# Mean nearest-neighbour distance and formation energy of crystals of space group C2/c

Calculations with PBEsol, run in VASP 6.6.1, supply the mean nearest-neighbour distance and formation energy of the 7 crystals of space group C2/c in the table.

| crystal | mean nearest-neighbour distance (Å) | formation energy (eV/atom) |
|---|---|---|
| VPO5 | 1.6111 | -2.28 |
| NaTiAgO3 | 2.0309 | -1.93 |
| Ta3NbN4 | 2.1911 | -1.30 |
| YSc2N3 | 2.2535 | -1.97 |
| AlCuAg2 | 2.6139 | -0.08 |
| In2Co | 2.6455 | -0.02 |
| K3Bi2 | 3.3514 | -0.34 |

The table shows a tendency for the formation energy to increase along with the mean nearest-neighbour distance. YSc2N3 and NaTiAgO3 run against this trend: YSc2N3 has the larger mean nearest-neighbour distance (2.2535 Å against 2.0309 Å), yet its formation energy is lower, -1.97 eV/atom against -1.93 eV/atom. Of all entries, In2Co shows the highest formation energy (-0.02 eV/atom), while VPO5 shows the lowest (-2.28 eV/atom).